# Computed band gaps for a set of crystals of space group C2/c

Listed below are 7 crystals of space group C2/c together with their band gaps, as calculated with vdW-DF in SIESTA. The geometries used here come from an earlier relaxation with r2SCAN. The mean atomic mass column needs no calculation, since it is fixed by the formula of each crystal.

| crystal | mean atomic mass (u) | band gap (eV) |
|---|---|---|
| Ta2O5 | 63 | 3.142 |
| V2O5 | 26 | 1.313 |
| LuTaO4 | 70 | 4.135 |
| LaNbO4 | 49 | 3.778 |
| HfZn3AlGa2 | 77 | 0.000 |
| LaNbS4 | 60 | 0.556 |
| LaTaO4 | 64 | 4.135 |

In this table, the band gap and the mean atomic mass show no clear relation to each other. The 3 crystals that contain tantalum have a mean band gap of 3.804 eV, the others one of 1.412 eV.